Listed here are mean nearest-neighbour distance and shear modulus for 6 crystals of space group Cmme. The values were obtained from calculations with PBEsol in the unnamed plane-wave code.

\begin{tabular}{lrr}
\hline
crystal & mean nearest-neighbour distance (Å) & shear modulus (GPa) \\
\hline
ScGeBiTe4 & 2.9263 & 25 \\
NbMo & 2.7094 & 87 \\
VMoGe4 & 2.6435 & 129 \\
Mg3AsP & 2.6052 & 36 \\
Al2CoCu & 2.4805 & 93 \\
NaAuO & 2.0590 & 7 \\
\hline
\end{tabular}

Across the table, the mean nearest-neighbour distance shows no clear dependence on the shear modulus. At the top of the range in mean nearest-neighbour distance stands ScGeBiTe4 with 2.9263 Å. At the bottom stands NaAuO with 2.0590 Å.